# Computed gap between filled and empty levels and maximum atomic spin moment for a set of point defects in crystals that contain aluminium

Each row gives the calculated gap between filled and empty levels and maximum atomic spin moment for one of 10 point defects in crystals that contain aluminium. The calculations used PBE+D4, run in CP2K. The structures used here are those obtained by relaxation with PBE.

```
crystal,crystal structure,defect,gap between filled and empty levels (eV),max. spin moment of an atom (μB)
AlCuO2,P6_3/mmc,"F interstitial, cell of 33 atoms",0.0,0.2
Al6GaAs7,R3m,"As vacancy (site 6 of 7), cell of 41 atoms",0.0,0.3
AlGaS3,C2/m,"S-on-Al antisite, cell of 30 atoms",0.2,0.4
Al2GaInO6,R3,"Al vacancy (site 2 of 2), cell of 39 atoms",0.0,0.4
Al2AsP,P3m1,"Al vacancy (next to 3 As and 1 P), cell of 35 atoms",0.0,0.5
Al6GaBN8,P-42m,"Al vacancy (site 3 of 3), cell of 31 atoms",0.7,0.5
Al3GaO6,R3,"Ga vacancy, cell of 39 atoms",0.0,0.6
AlGa5N6,Cm,"Ga vacancy (site 4 of 5), cell of 35 atoms",0.2,0.7
Al2GaInN4,P222_1,"Al vacancy (site 2 of 2), cell of 31 atoms",0.1,0.8
MgAl2O4,R3m,"N-doped, cell of 28 atoms",0.0,0.8
```

Within this set, the gap between filled and empty levels does not follow the maximum atomic spin moment in any recognizable way. Crystals that contain nitrogen, 3 in number, show a mean maximum atomic spin moment of 0.7 μB, while the others show 0.5 μB.